Values of mean nearest-neighbour distance and work function across films that contain antimony

Below are calculated mean nearest-neighbour distance and work function for 12 films that contain antimony. The method throughout is PBE, and the code is VASP 6.6.1.

```
crystal          crystal structure                     film  mean nearest-neighbour distance (Å)  work function (eV)
Ga2Ni3Sb2(110)                C2/m                   10.9 Å                               2.4154                4.43
BiSb(11-20)                      –   9 Å, Bi at the surface                               2.9678                3.85
BaSb2(010)                    C2/m                   12.9 Å                               3.1279                3.43
Mo3SbP2(11-20)                   –  10 Å, Sb at the surface                               2.4911                4.62
LaSb(001)                rock salt                    6.5 Å                               3.2092                3.80
PdSb(10-10)              NiAs type                   14.3 Å                               2.7353                4.55
BiSbTe3(100)                  Immm                    6.8 Å                               3.0303                4.51
InSb(010)                     Pmmn                    6.0 Å                               3.1095                4.41
GeSb2Te4(10-11)               R-3m                    7.5 Å                               2.8370                4.86
Ba4BiSb(100)                  I4mm                    8.0 Å                               3.5782                2.59
LaYSb2(11-20)                 R-3m                    9.0 Å                               3.0745                3.75
YScSb2(001)                      –   12 Å, Y at the surface                               2.9563                4.10
```

The largest work function belongs to GeSb2Te4(10-11), with 4.86 eV, and the smallest work function to Ba4BiSb(100), with 2.59 eV. There is a rough trend in the table: a larger mean nearest-neighbour distance mostly comes with a smaller work function. For GeSb2Te4(10-11) and Ga2Ni3Sb2(110) the rule breaks down. The mean nearest-neighbour distance is 2.8370 Å for GeSb2Te4(10-11) and 2.4154 Å for Ga2Ni3Sb2(110), while the work function is 4.86 eV for GeSb2Te4(10-11) and 4.43 eV for Ga2Ni3Sb2(110), so the work function of GeSb2Te4(10-11) is larger. The mean work function is 3.65 eV among the 3 crystals that contain bismuth and 4.22 eV among the rest. Although BaSb2(010) and InSb(010) are close in mean nearest-neighbour distance (3.1279 Å and 3.1095 Å), they are well apart in work function (3.43 eV and 4.41 eV).